Computed densities of states near the Fermi level for crystals that contain indium

For 8 crystals that contain indium, we calculate the densities of states near the Fermi level with PBE+D4, running the calculations in VASP, and collect the results in the table below. A prior relaxation with PBEsol fixes the crystal structures used here. The mean atomic mass is simple arithmetic on the formula, not an output of the calculations.

\begin{tabular}{lrr}
\hline
crystal & mean atomic mass (u) & DOS within 0.2 eV of the Fermi level (states/eV per atom) \\
\hline
GaIn2SbAs2 (P3m1) & 95.16 & 0.07 \\
BaInCuH6 (F-43m) & 35.75 & 0.13 \\
InBSbN (R3m) & 65.35 & 0.13 \\
SrIn2Ag (P4/mmm) & 106.28 & 0.36 \\
InAgAu (half-Heusler) & 139.89 & 0.38 \\
LaInCu2 (Heusler) & 95.21 & 0.39 \\
LaGaIn (P-6m2) & 107.82 & 0.55 \\
GaInSb2 (R-3m) & 107.02 & 0.57 \\
\hline
\end{tabular}

Crystals with a higher mean atomic mass mostly have a higher density of states near the Fermi level as well. With a mean atomic mass of 139.89 u, InAgAu outranks GaInSb2 at 107.02 u. Its density of states near the Fermi level, however, comes out lower: 0.38 states/eV per atom for InAgAu against 0.57 states/eV per atom for GaInSb2. The highest density of states near the Fermi level belongs to GaInSb2 (0.57 states/eV per atom) and the lowest to GaIn2SbAs2 (0.07 states/eV per atom).